The table below lists the band gap and ionisation energy of 7 films with (0001) faces, all calculated with r2SCAN in the unnamed code.

```
crystal       crystal structure    film  band gap (eV)  ionisation energy (eV)
SiO2(0001)               P3_221   5.4 Å          4.266                    8.59
SnO2(0001)               P3_221  14.6 Å          2.156                    7.68
LiNbO3(0001)                R-3  18.9 Å          4.438                    7.01
Sn3N4(0001)              P6_3/m   6.9 Å          0.623                    6.06
MgGeO3(0001)                R-3  18.6 Å          4.640                    5.84
MgTiO3(0001)                R-3  14.0 Å          2.885                    4.51
Sc2O3(0001)                R-3c   4.8 Å          2.995                    4.09
```

At 8.59 eV, the ionisation energy of SiO2(0001) is highest among these crystals, and at 4.09 eV, that of Sc2O3(0001) is lowest. Comparing the band gap with the ionisation energy across the table reveals no clear trend.